Calculations with PET-MAD-S 1.6 in UPET supply the density, maximum zone-centre phonon frequency without LO shift, mean nearest-neighbour distance and minimum optical phonon frequency of the 9 crystals of four elements shown below.

| crystal | density (g/cm³) | max. phonon at Γ, no LO shift (cm⁻¹) | mean nearest-neighbour distance (Å) | min. optical phonon at Γ (cm⁻¹) |
|---|---|---|---|---|
| Li2TiWO6 (P4/m) | 5.4 | 887.1 | 1.99 | -234.18 |
| ZrHfNb2N4 (I-4m2) | 9.3 | 502.3 | 2.24 | -152.52 |
| HfTi2NbN4 (P2/m) | 8.5 | 564.8 | 2.15 | -130.31 |
| Ba2NaTlI6 (P4/mmm) | 3.5 | 135.8 | 3.60 | -80.93 |
| YInPt2Sb (P4/nmm) | 10.5 | 200.9 | 2.74 | -42.23 |
| Pb6Te2SeS3 (C2/m) | 7.7 | 183.3 | 3.04 | 24.18 |
| ZnCdTeSe (R3m) | 5.6 | 202.6 | 2.56 | 40.57 |
| Ta2NbAsO10 (Amm2) | 5.1 | 1025.4 | 1.81 | 51.28 |
| WMoBiP3 (Cm) | 9.4 | 429.6 | 2.42 | 97.18 |

Within this set of crystals, the maximum zone-centre phonon frequency without LO shift shows no evident dependence on the minimum optical phonon frequency. By convention, an imaginary phonon frequency is reported in the table as a negative value. A structure that shows one is not stable in this form. Some of these crystals exist only on paper, and calculations of this type do not indicate whether all of them can be produced.